Calculated values of density of states near the Fermi level and defect formation energy across point defects in crystals that contain molybdenum

This table summarises the density of states near the Fermi level and defect formation energy of 12 point defects in crystals that contain molybdenum. Each value comes from a PBEsol calculation run in CP2K.

| crystal | crystal structure | defect | DOS within 0.4 eV of the Fermi level (states/eV per atom) | defect formation energy (eV) |
|---|---|---|---|---|
| WMoSi4 | Cmmm | Mo-on-W antisite, cell of 36 atoms | 0.1 | −0.3 |
| Al10WMo | P312 | Al vacancy (site 5 of 5), cell of 35 atoms | 0.3 | 1.8 |
| W2MoSi6 | Fmmm | Si vacancy (next to 3 Mo, 5 Si and 2 W), cell of 26 atoms | 0.3 | 3.1 |
| HfMoN2 | P-6m2 | N vacancy (next to 3 Hf and 2 Mo), cell of 31 atoms | 0.4 | 2.2 |
| MoN | P6_3mc | Mo vacancy (site 1 of 2), cell of 31 atoms | 0.4 | 1.2 |
| NbMoN2 | P-6m2 | Mo-on-Nb antisite, cell of 36 atoms | 0.4 | 1.4 |
| ZrMoN2 | P-6m2 | Mo vacancy, −0.5% biaxial strain in the (0001) plane, cell of 35 atoms | 0.5 | 0.7 |
| PtMoO4 | Cmmm | Mo-on-Pt antisite, cell of 24 atoms | 0.5 | −3.4 |
| TiAl2Mo3C2 | P3m1 | Ti vacancy, cell of 31 atoms | 0.5 | 4.6 |
| NbW3Mo3 | R3m | Mo vacancy (next to 3 Mo, 3 Nb and 2 W), cell of 27 atoms | 0.6 | 3.8 |
| Ta3WMo3 | R3m | Ta vacancy (site 1 of 3), cell of 27 atoms | 0.7 | 4.5 |
| PtIrMo6 | Pm-3 | Mo-on-Ir antisite, cell of 32 atoms | 1.0 | 0.6 |

In this table, the density of states near the Fermi level and the defect formation energy show no clear relationship. Of the crystals listed, the Ti vacancy in TiAl2Mo3C2 has the highest defect formation energy (4.6 eV) and the Mo-on-Pt antisite in PtMoO4 the lowest (−3.4 eV).

All defects are treated as neutral. Their energies refer to atoms exchanged with the pure elements.